**A comparison of surface energy and mean nearest-neighbour distance across films with (10-10) faces**

The table below collects the surface energy and mean nearest-neighbour distance of 10 films with (10-10) faces, all of which were calculated with PET-OMat-S in UPET.

```
crystal,crystal structure,film,surface energy (J/m²),mean nearest-neighbour distance (Å)
TaSiC2(10-10),P6_3mc,5.5 Å,1.7,1.9218
Co3IrRu2(10-10),P-3m1,6.8 Å,2.5,2.4828
Cr2AlC(10-10),P6_3/mmc,12.3 Å,2.7,2.1237
Zr3Ti3SiGe2(10-10),P-62m,18.2 Å,1.9,2.6754
Ta2GaC(10-10),P6_3/mmc,8.0 Å,2.7,2.2875
MnSb(10-10),NiAs type,14.2 Å,0.8,2.7113
LuF3(10-10),P-3m1,9.9 Å,0.4,2.1892
CoF3(10-10),R-3c,7.4 Å,0.3,1.8177
Ta2NbN3(10-10),P-62m,4.5 Å,2.8,2.0002
Zn2SeS(10-10),P6_3mc,16.8 Å,0.4,2.3570
```

In this table, the surface energy and the mean nearest-neighbour distance do not appear to be related in any clear way.